Below are the band gaps of 11 crystals that contain oxygen, as calculated using LDA in GPAW 26.7.0. The geometries used here are those obtained from an earlier relaxation with r2SCAN. Mean atomic mass is included for reference. It is set by the formula and is not a calculated quantity. LDA generally underestimates band gaps relative to measurement.

| crystal | structure | mean atomic mass (u) | band gap (eV) |
|---|---|---|---|
| TaNbO4 | Pmn2_1 | 56 | 0.0 |
| Hf2TiNbO8 | Cm | 52 | 0.0 |
| Sr2ZrRuO6 | I4/m | 46 | 0.0 |
| BaSrHfNbO6 | F-43m | 59 | 0.0 |
| Ca3ZnO4 | Pm-3m | 31 | 1.0 |
| Ag2SO4 | Fddd | 45 | 1.0 |
| YAuO2 | P6_3/mmc | 79 | 2.6 |
| ZrSnPb2O6 | Imm2 | 72 | 2.7 |
| Hf2TiGeO8 | Cm | 50 | 3.0 |
| Ca2TiSnO6 | R3 | 34 | 3.1 |
| NaLaHf2O6 | I-42m | 61 | 3.9 |

Comparing mean atomic mass with band gap across the table shows no obvious pattern. Averaged over the 3 crystals that contain niobium, the band gap is 0.0 eV. For the others the mean is 2.2 eV.